This file holds minimum optical phonon frequency and bulk modulus for 7 crystals of three elements. The values come from PET-MAD-S 1.6+D3(BJ) calculations run in UPET. The mean atomic mass is not a calculated result. It follows from the formula.

| crystal | structure | min. optical phonon at Γ (cm⁻¹) | bulk modulus (GPa) | mean atomic mass (u) |
|---|---|---|---|---|
| Al4GaP5 | Imm2 | 93 | 82 | 33.25 |
| MgZnCl4 | P-4m2 | 48 | 19 | 38.58 |
| Sn3SeS5 | P3m1 | 24 | 40 | 66.16 |
| TiSnSe4 | P3m1 | 21 | 35 | 80.41 |
| Hf3Se2S4 | P-3m1 | 17 | 33 | 91.29 |
| Hf4TiSe10 | C2/m | −39 | 37 | 103.44 |
| Hg5Se2S3 | R3m | 16 | 53 | 125.71 |

In most cases, the minimum optical phonon frequency is lower where the mean atomic mass is higher. This is a tendency, not a rule. One exception is Hg5Se2S3. It has a higher mean atomic mass than Hf4TiSe10 (125.71 u against 103.44 u), but its minimum optical phonon frequency is higher (16 cm⁻¹ against −39 cm⁻¹).

Read negative phonon frequencies as imaginary ones. They mean that the structure is not stable in the form listed.